Volume per atom and density of crystals of space group Cm

Calculated volume per atom and density for 12 crystals of space group Cm follow. Method: CHGNet 0.3.0, program: the chgnet package. Mean atomic mass is not a calculated result. It follows from the formula.

| crystal | mean atomic mass (u) | volume per atom (Å³) | density (g/cm³) |
|---|---|---|---|
| TiCrCN | 31.5 | 9.2 | 5.7 |
| Al5GaN6 | 24.1 | 10.8 | 3.7 |
| Si4GeC3 | 27.6 | 12.6 | 3.7 |
| La2TaAsO8 | 55.1 | 13.2 | 6.9 |
| Y4Sc2GaInN8 | 46.4 | 13.2 | 5.8 |
| CdCo2O3 | 46.4 | 13.7 | 5.6 |
| Zn2CdO3 | 48.5 | 13.8 | 5.8 |
| Ta3SbN4O4 | 65.4 | 13.9 | 7.8 |
| GaIn3N4 | 58.8 | 14.9 | 6.6 |
| Mg5CdS6 | 35.5 | 23.6 | 2.5 |
| Al5In3Sb8 | 90.8 | 32.3 | 4.7 |
| Ge2BiSbTe5 | 123.8 | 32.4 | 6.4 |

Ta3SbN4O4 has the highest density, 7.8 g/cm³. Mg5CdS6 has the lowest, 2.5 g/cm³. In most pairs of crystals, the one with the higher mean atomic mass also has the higher density. An exception: Al5In3Sb8 has a higher mean atomic mass than Y4Sc2GaInN8 (90.8 u, 46.4 u), while its density of 4.7 g/cm³ is lower than the 5.8 g/cm³ of Y4Sc2GaInN8. Density is mean atomic mass divided by volume per atom. The atoms of Al5In3Sb8 are heavier than those of Y4Sc2GaInN8, but they also occupy more space, 32.3 Å³ against 13.2 Å³. The larger volume per atom makes Al5In3Sb8 the less dense of the two. For the 4 crystals that contain oxygen, the mean density comes to 6.5 g/cm³. The other crystals give 4.9 g/cm³.